### Calculated Fermi velocities of crystals of space group R-3m

For this exercise we took 6 crystals of space group R-3m and calculated their Fermi velocities with LDA (VWN), using FLEUR. The results are in the table. The structures used here came from an earlier relaxation with LDA. The mean atomic mass in the table was not a result of the calculations. It followed directly from the chemical formula.

| crystal | mean atomic mass (u) | mean Fermi velocity (×10⁵ m/s) |
|---|---|---|
| NbCrN2 | 43.23 | 5.13 |
| NbRuN2 | 55.50 | 5.73 |
| ZrWC2 | 74.77 | 6.03 |
| TiWC2 | 63.93 | 6.05 |
| HfWC2 | 96.59 | 6.22 |
| CdSnTe2 | 121.58 | 6.92 |

- The highest Fermi velocity in the table belonged to CdSnTe2, with 6.92 ×10⁵ m/s, and the lowest to NbCrN2, with 5.13 ×10⁵ m/s.
- As a rule, a higher mean atomic mass went along with a higher Fermi velocity in this table. The rule was a tendency, and it had exceptions.
- The trend breaks for ZrWC2 and TiWC2. Although the mean atomic mass of ZrWC2 is higher (74.77 u, compared with 63.93 u for TiWC2), the Fermi velocity of ZrWC2 is lower (6.03 ×10⁵ m/s, compared with 6.05 ×10⁵ m/s).
- We then looked at a series in which one element moved down its group while the rest stayed the same: TiWC2 6.05 ×10⁵ m/s, ZrWC2 6.03 ×10⁵ m/s, HfWC2 6.22 ×10⁵ m/s. Here the Fermi velocity went up at some steps and down at others.